This table gives the longitudinal speed of sound, density and shear modulus for 8 crystals with the cubic perovskite structure. The values come from calculations with LDA, done in VASP.

```
crystal  longitudinal speed of sound (km/s)  density (g/cm³)  shear modulus (GPa)
PbGeO3                                  6.1            9.858               122.72
BaTaO3                                  6.2            9.183               105.95
LiTaO3                                  7.5            6.549               111.04
BaZrO3                                  7.0            6.375               104.09
TiSnO3                                  7.4            6.144                98.24
NaMoSe3                                 4.7            4.997                23.49
NaMoO3                                  8.6            4.912               106.68
NaMoS3                                  6.3            3.532                31.93
```

The density ranges from 3.532 g/cm³ for NaMoS3 to 9.858 g/cm³ for PbGeO3. The table shows a link between the two properties. A higher shear modulus mostly comes with a higher density. Compare NaMoO3 with BaZrO3. The shear modulus is higher for NaMoO3 (106.68 GPa) than for BaZrO3 (104.09 GPa). Still, the density of NaMoO3 is lower, at 4.912 g/cm³ against 6.375 g/cm³. BaTaO3 and NaMoO3 have nearly the same shear modulus, 105.95 GPa and 106.68 GPa. Their density differs clearly, 9.183 g/cm³ against 4.912 g/cm³. Consider NaMoO3 4.912 g/cm³, NaMoS3 3.532 g/cm³, NaMoSe3 4.997 g/cm³. Only one element changes, going down its group. The density shows no steady trend. If only the 3 crystals that contain molybdenum are counted, the mean density is 4.480 g/cm³. The other crystals give a mean of 7.622 g/cm³.

The volumes here come from LDA. They are usually slightly smaller than measured, which makes the densities slightly too high.